The work function, mean nearest-neighbour distance and surface energy shown here for 10 films with (001) faces were obtained by calculation, with r2SCAN as the method and VASP as the program.

```
crystal      crystal structure    film  work function (eV)  mean nearest-neighbour distance (Å)  surface energy (J/m²)
Pd4S(001)              P-42_1c   5.5 Å                 5.2                                 2.27                    1.1
WP(001)                   Pnma  12.5 Å                 4.9                                 2.45                    2.3
Al(001)                    fcc  10.0 Å                 4.4                                 2.81                    1.1
Mg4Ni3(001)               C2/m   5.3 Å                 4.0                                 2.43                    1.3
TaC(001)             rock salt  11.1 Å                 3.6                                 2.18                    1.7
SrSi2(001)              P4_132   6.5 Å                 3.4                                 2.62                    0.9
YSe(001)             rock salt  14.2 Å                 2.8                                 2.84                    0.5
La(001)                    fcc  15.4 Å                 2.7                                 3.61                    0.7
Yb(001)                    fcc  21.5 Å                 2.6                                 3.80                    0.5
ZrN(001)             rock salt  15.9 Å                 2.1                                 2.26                    1.6
```

The surface energy and the mean nearest-neighbour distance tend to run against each other. Where the surface energy is higher, the mean nearest-neighbour distance is mostly smaller. WP(001) does not fit this tendency: its surface energy is higher than that of Pd4S(001) (2.3 J/m² against 1.1 J/m²), yet its mean nearest-neighbour distance is larger (2.45 Å against 2.27 Å). The mean nearest-neighbour distance spans from 2.18 Å for TaC(001) up to 3.80 Å for Yb(001).